**Table of crystals of two elements with bulk modulus, formation energy, Young's modulus and minimum direct gap**

The numbers below are calculated, not measured: bulk modulus, formation energy, Young's modulus and minimum direct gap for 6 crystals of two elements, obtained with r2SCAN+D3(BJ)-ATM in the unnamed code.

```
crystal  structure  bulk modulus (GPa)  formation energy (eV/atom)  Young's modulus (GPa)  minimum direct gap (eV)
GaTe      P6_3/mmc               24.26                     −0.4213                   39.2                      1.2
InSe      P6_3/mmc               25.85                     −0.6676                   36.1                      0.9
GaSe      P6_3/mmc               30.00                     −0.6832                   46.5                      1.5
GaS           R-3m               34.25                     −0.8269                   53.7                      2.1
V2O5           P-1               63.04                     −2.4347                   60.0                      2.3
V2O5          Pmmn               75.67                     −2.4642                   98.9                      2.4
```

Of all the entries, GaTe has the lowest bulk modulus (24.26 GPa), while V2O5 (Pmmn) has the highest (75.67 GPa). The crystal that comes first by formation energy comes last by bulk modulus, and so on down the list without exception. Among the 3 crystals that contain gallium, the mean bulk modulus is 29.50 GPa. The remaining crystals give 54.85 GPa.